## Computed minimum optical phonon frequency and mean nearest-neighbour distance for crystals of space group I4/m

For 11 crystals of space group I4/m, the minimum optical phonon frequency and mean nearest-neighbour distance come from calculations with SevenNet-l3i5 in SevenNet 0.13.0. The table collects them.

```
crystal    min. optical phonon at Γ (cm⁻¹)  mean nearest-neighbour distance (Å)
Hf4CrN5                                -98                                 2.24
Ta4C5                                  108                                 2.19
Ti4CrN5                                 81                                 2.09
CsRb2ScF6                              -50                                 2.30
Ba2HfPbO6                               14                                 2.25
Sr2ZrSnO6                              -92                                 2.20
Sr2HfRuO6                              -46                                 2.14
VW4N5                                   28                                 2.07
Zr5Se4                                  76                                 2.77
Zr4CrN5                               -129                                 2.21
Sr2TiPbO6                              -79                                 2.12
```

The minimum optical phonon frequency is highest for Ta4C5 (108 cm⁻¹) and lowest for Zr4CrN5 (-129 cm⁻¹). In this table, the minimum optical phonon frequency and the mean nearest-neighbour distance show no clear relation. Consider the series Ti4CrN5 81 cm⁻¹, Zr4CrN5 -129 cm⁻¹, Hf4CrN5 -98 cm⁻¹. One element moves down its group, but the minimum optical phonon frequency does not follow a single direction. The mean minimum optical phonon frequency is -72 cm⁻¹ for the 3 crystals that contain strontium, and 4 cm⁻¹ for the others. Imaginary phonon frequencies are shown in the table with a negative sign. Any such value means that this form of the structure is not stable.